Below are minimum direct gaps of 9 crystals that contain hafnium, calculated with HSE03 using the unnamed plane-wave code. The calculations start from structures already relaxed with PBEsol. Unlike the other columns, the mean atomic mass needs no calculation beyond the formula.

| crystal | structure | mean atomic mass (u) | minimum direct gap (eV) |
|---|---|---|---|
| HfTiO4 | F-43m | 48.4 | 5.54 |
| HfGeO4 | F-43m | 52.5 | 5.92 |
| Ba2ZrHfO6 | P4/mmm | 64.0 | 4.81 |
| HfSiGe2O8 | Cmm2 | 40.0 | 3.90 |
| Hf3SnO8 | Pmm2 | 65.2 | 4.21 |
| HfSeO | half-Heusler | 91.2 | 1.76 |
| ZrHf3O8 | Pmm2 | 62.9 | 5.97 |
| HfSnO4 | F-43m | 60.2 | 5.21 |
| HfO2 | P4_2/nmc | 70.2 | 6.19 |

Across these crystals, knowing the minimum direct gap says little about the mean atomic mass. At the top of the range in minimum direct gap stands HfO2 with 6.19 eV. At the bottom stands HfSeO with 1.76 eV.